### Table of Poisson's ratio, maximum zone-centre phonon frequency without LO shift and elastic constant C13 for crystals that contain calcium

The table lists Poisson's ratio, maximum zone-centre phonon frequency without LO shift and elastic constant C13 for 9 crystals that contain calcium. All values were calculated with PBE in the unnamed plane-wave code.

```
crystal             Poisson's ratio  max. phonon at Γ, no LO shift (cm⁻¹)  C13 (GPa)
CaTiTeO2 (P3m1)              0.3430                                 549.4      61.28
CaEu (WC type)               0.2698                                 123.5       4.22
CaTiSO2 (P3m1)               0.3287                                 622.5      78.48
CaBe3O4 (I-42m)              0.3280                                 704.7     131.00
SrCaTa2O6 (P4/mmm)           0.3371                                 673.5      87.22
Ca3PbF8 (P4/mmm)             0.3091                                 407.1      43.39
SrCa2F6 (I4/mmm)             0.2960                                 390.1      39.76
CaClF (P4/nmm)               0.2922                                 326.9      38.85
CaCdPF (P4/nmm)              0.3250                                 311.4      35.33
```

The maximum zone-centre phonon frequency without LO shift ranges from 123.5 cm⁻¹ for CaEu to 704.7 cm⁻¹ for CaBe3O4. The elastic constant C13 and the maximum zone-centre phonon frequency without LO shift put the crystals in one and the same order. This holds without exception. In the table, 4 crystals contain oxygen. Their mean maximum zone-centre phonon frequency without LO shift is 637.5 cm⁻¹, against 311.8 cm⁻¹ for the rest.